# Table of maximum gap near the Fermi level, maximum shift of a host atom, outward shift of the neighbours and defect formation energy for point defects in crystals that contain indium

The table lists 12 point defects in crystals that contain indium. For each one it gives the maximum gap near the Fermi level, maximum shift of a host atom, outward shift of the neighbours and defect formation energy. All values were calculated with r2SCAN in VASP.

```json
[
  {"crystal": "YScInN3", "crystal structure": "P3m1", "defect": "In vacancy, cell of 23 atoms", "max. gap near the Fermi level (eV)": 1.8, "max. shift of a host atom (Å)": 0.136, "mean outward shift of neighbours (Å)": 0.1, "defect formation energy (eV)": 5.8},
  {"crystal": "InAgS2", "crystal structure": "I-42d", "defect": "In vacancy, cell of 31 atoms", "max. gap near the Fermi level (eV)": 1.0, "max. shift of a host atom (Å)": 0.234, "mean outward shift of neighbours (Å)": -0.1, "defect formation energy (eV)": 4.8},
  {"crystal": "Al3In2P5", "crystal structure": "R3m", "defect": "Al vacancy (site 1 of 3), cell of 29 atoms", "max. gap near the Fermi level (eV)": 0.5, "max. shift of a host atom (Å)": 2.212, "mean outward shift of neighbours (Å)": -0.6, "defect formation energy (eV)": 4.4},
  {"crystal": "GaInP2", "crystal structure": "P3m1", "defect": "In vacancy, cell of 35 atoms", "max. gap near the Fermi level (eV)": 0.9, "max. shift of a host atom (Å)": 0.325, "mean outward shift of neighbours (Å)": -0.3, "defect formation energy (eV)": 4.3},
  {"crystal": "Ga4InN5", "crystal structure": "I-4", "defect": "N vacancy (next to 4 Ga), cell of 29 atoms", "max. gap near the Fermi level (eV)": 2.1, "max. shift of a host atom (Å)": 0.014, "mean outward shift of neighbours (Å)": 0.0, "defect formation energy (eV)": 4.2},
  {"crystal": "YSc2InN4", "crystal structure": "P2/m", "defect": "In-on-Y antisite, cell of 32 atoms", "max. gap near the Fermi level (eV)": 1.4, "max. shift of a host atom (Å)": 0.047, "mean outward shift of neighbours (Å)": 0.0, "defect formation energy (eV)": 4.1},
  {"crystal": "In6AsP5", "crystal structure": "C222", "defect": "P vacancy (site 1 of 3), cell of 23 atoms", "max. gap near the Fermi level (eV)": 0.3, "max. shift of a host atom (Å)": 0.650, "mean outward shift of neighbours (Å)": -0.2, "defect formation energy (eV)": 2.8},
  {"crystal": "AlIn2N3", "crystal structure": "P3m1", "defect": "In-on-Al antisite (site 2 of 2), cell of 36 atoms", "max. gap near the Fermi level (eV)": 0.5, "max. shift of a host atom (Å)": 0.234, "mean outward shift of neighbours (Å)": 0.2, "defect formation energy (eV)": 2.3},
  {"crystal": "Al2In2BiP3", "crystal structure": "Pm", "defect": "Bi-on-In antisite (next to 1 Bi and 3 P), cell of 32 atoms", "max. gap near the Fermi level (eV)": 0.5, "max. shift of a host atom (Å)": 0.251, "mean outward shift of neighbours (Å)": 0.2, "defect formation energy (eV)": 1.9},
  {"crystal": "Al2GaInN4", "crystal structure": "Pm", "defect": "In-on-Ga antisite, cell of 32 atoms", "max. gap near the Fermi level (eV)": 2.0, "max. shift of a host atom (Å)": 0.162, "mean outward shift of neighbours (Å)": 0.2, "defect formation energy (eV)": 1.7},
  {"crystal": "Sc2AlInN4", "crystal structure": "Pmm2", "defect": "Al-on-In antisite, cell of 32 atoms", "max. gap near the Fermi level (eV)": 1.6, "max. shift of a host atom (Å)": 0.144, "mean outward shift of neighbours (Å)": -0.1, "defect formation energy (eV)": -3.0},
  {"crystal": "Al3InN4", "crystal structure": "P-43m", "defect": "Al-on-In antisite, cell of 32 atoms", "max. gap near the Fermi level (eV)": 3.1, "max. shift of a host atom (Å)": 0.196, "mean outward shift of neighbours (Å)": -0.2, "defect formation energy (eV)": -3.4}
]
```

The outward shift of the neighbours does not tell you much about the defect formation energy here. We see no clear trend. The defect formation energy is highest for the In vacancy in YScInN3 (5.8 eV) and lowest for the Al-on-In antisite in Al3InN4 (−3.4 eV). 6 crystals in the table contain aluminium. Their mean defect formation energy is 0.7 eV. For the others, the mean is 4.3 eV. We treat neutral defects only. The energies assume exchange of atoms with the pure elements.